Films that contain zinc, calculated ionisation energy and mean nearest-neighbour distance

For 13 films that contain zinc, the ionisation energy and mean nearest-neighbour distance were calculated at the PBEsol level in VASP. The results are tabulated below.

```
crystal            crystal structure                    film  ionisation energy (eV)  mean nearest-neighbour distance (Å)
MgZnCd3Te5(11-20)                R3m                   4.5 Å                     5.5                               2.6856
Zn2HgTe3(11-20)                 P3m1                   8.8 Å                     5.1                               2.6244
CaZn2SbAs(11-20)                P3m1                   4.3 Å                     4.6                               2.5913
EuZn2AsP(11-20)                 P3m1                   4.1 Å                     3.4                               2.4887
ZnSnP2(110)                    I-42d                   7.9 Å                     5.2                               2.3760
Zn3Se2S(110)                       –  12 Å, S at the surface                     5.7                               2.3554
Zn4CdSe4S(100)                  Imm2                   4.0 Å                     5.8                               2.3450
Zn2SeS(010)                   Pmc2_1                  13.4 Å                     5.6                               2.3389
Zn2SO(010)                        Cm                  10.4 Å                     6.2                               2.0201
MgZnCdO3(100)                   Imm2                   6.7 Å                     5.6                               1.9562
ZnSnO3(001)                     C2/m                  17.7 Å                     7.7                               1.9534
Zn2GeSn2O8(100)                 C2/m                  15.6 Å                     7.3                               1.9430
MgZn3O4(11-20)                   R3m                   8.1 Å                     5.8                               1.9184
```

Crystals with a higher ionisation energy generally had a smaller mean nearest-neighbour distance. Against the tendency, MgZnCd3Te5(11-20) shows a higher ionisation energy than EuZn2AsP(11-20) (5.5 eV vs. 3.4 eV), while its mean nearest-neighbour distance is larger (2.6856 Å vs. 2.4887 Å).

The tendency also failed for Zn4CdSe4S(100) compared with MgZnCdO3(100). The ionisation energy was higher for Zn4CdSe4S(100), at 5.8 eV against 5.6 eV for MgZnCdO3(100), and yet the mean nearest-neighbour distance of Zn4CdSe4S(100), at 2.3450 Å, was larger than the 1.9562 Å of MgZnCdO3(100). The upper end of the ionisation energy range was 7.7 eV, for ZnSnO3(001). The lower end was 3.4 eV, for EuZn2AsP(11-20). Of the entries, 5 contain oxygen. Their mean ionisation energy was 6.5 eV, against 5.1 eV for the others. Similar ionisation energy did not mean similar mean nearest-neighbour distance here: MgZnCd3Te5(11-20) and MgZnCdO3(100) had 5.5 eV and 5.6 eV, but 2.6856 Å and 1.9562 Å.